All entries in the table come from LDA calculations in SIESTA and give the work function and density of states near the Fermi level of 14 films that contain sulfur. The structures had been relaxed with PBEsol before these calculations.

```
crystal	crystal structure	film	work function (eV)	DOS within 0.2 eV of the Fermi level (states/eV per atom)
TiVS2(010)	Pmc2_1	5.8 Å	2.43	0.8
ScS(001)	–	8 Å, Sc at the surface	3.01	0.5
ScSn2S3(001)	–	8 Å, Sn at the surface	3.62	0.4
Sr2CoCu2S2O2(100)	I4/mmm	7.6 Å	4.06	0.4
ScIn2S3(001)	–	8 Å, In at the surface	4.48	0.9
CuAsS(001)	Pnma	5.4 Å	4.78	0.3
Sn4S5(001)	I4/m	8.3 Å	4.84	0.5
GaMo4S8(001)	F-43m	4.8 Å	4.89	0.4
InAgSeS(11-20)	R3m	5.8 Å	4.92	0.5
MoCS(010)	Cmc2_1	15.1 Å	4.94	0.5
Fe3Te4S2(010)	–	9 Å, S at the surface	5.10	0.7
ZnCoSO(11-20)	P3m1	6.9 Å	5.13	0.7
PtTeS(11-20)	P3m1	9.6 Å	5.24	0.4
NiS(10-10)	NiAs type	8.8 Å	5.56	0.7
```

Of all entries, NiS(10-10) has the largest work function, at 5.56 eV, and TiVS2(010) the smallest work function, at 2.43 eV. Knowing the density of states near the Fermi level of a crystal here says little about its work function.